Sheets that contain tellurium compared by minimum direct gap, electron affinity and ionisation energy

Calculations with LDA, run in Quantum ESPRESSO, provide the minimum direct gap, electron affinity and ionisation energy of the 8 sheets that contain tellurium in the table below. rev-vdW-DF2 provides the relaxed crystal structures that these calculations start from.

| crystal | form | minimum direct gap (eV) | electron affinity (eV) | ionisation energy (eV) |
|---|---|---|---|---|
| GeBi2Te4 | single layer | 1.117 | 4.49 | 5.42 |
| SnBiSbTe4 | single layer | 0.871 | 4.59 | 5.24 |
| MoTe2 | 2 layers | 1.074 | 4.12 | 5.03 |
| WMoTe4 | single layer | 1.100 | 3.90 | 5.00 |
| WTe2 | turned 180°, Te over a hollow | 1.101 | 3.86 | 4.96 |
| GeSnTe2 | single layer | 0.737 | 4.04 | 4.75 |
| Pb2TeSe | single layer | 0.858 | 3.89 | 4.69 |
| Sn2TeSe | single layer | 0.418 | 3.98 | 4.32 |

The electron affinity ranges from 3.86 eV for WTe2 to 4.59 eV for SnBiSbTe4. As a rule, the ionisation energy is higher where the electron affinity is larger. Sn2TeSe runs against this tendency: its electron affinity is larger than that of WTe2 (3.98 eV against 3.86 eV), yet its ionisation energy is lower (4.32 eV against 4.96 eV).